For 10 crystals of two elements we calculated the net spin moment per atom and degree of spin polarisation near the Fermi level with PBE in FLEUR, and the table collects the results. One thing to keep in mind is that the structures were relaxed with PBEsol before these calculations were done. The column with the mean atomic mass needs no calculation at all. You can read it off the formula.

```
crystal  structure  mean atomic mass (u)  net moment per atom (μB)  degree of spin polarisation (%)
Fe3Pt       P4/mmm                    91                     2.132                               60
Co3Pd         Pmmm                    71                     1.385                               73
Fe2B        I4/mcm                    41                     1.159                               15
CoPt          Imm2                   127                     1.093                               58
CoCu            Cm                    61                     0.772                               64
Co2Cu3        R-3m                    62                     0.629                               39
Ni6Pd         Immm                    66                     0.607                               80
CoCu2     fluorite                    62                     0.538                               78
Fe2O3         R-3c                    32                     0.400                              100
PrO2      fluorite                    58                     0.333                              100
```

If you scan the net spin moment per atom column, the top value belongs to Fe3Pt with 2.132 μB and the bottom value to PrO2 with 0.333 μB. If you sort by degree of spin polarisation near the Fermi level, the net spin moment per atom tends to drop as you go along. It is a tendency, not a strict rule. One pair that breaks the pattern is Co3Pd and Co2Cu3. The degree of spin polarisation near the Fermi level of Co3Pd is 73 % and that of Co2Cu3 is 39 %, yet the net spin moment per atom of Co3Pd, 1.385 μB, is larger than the 0.629 μB of Co2Cu3.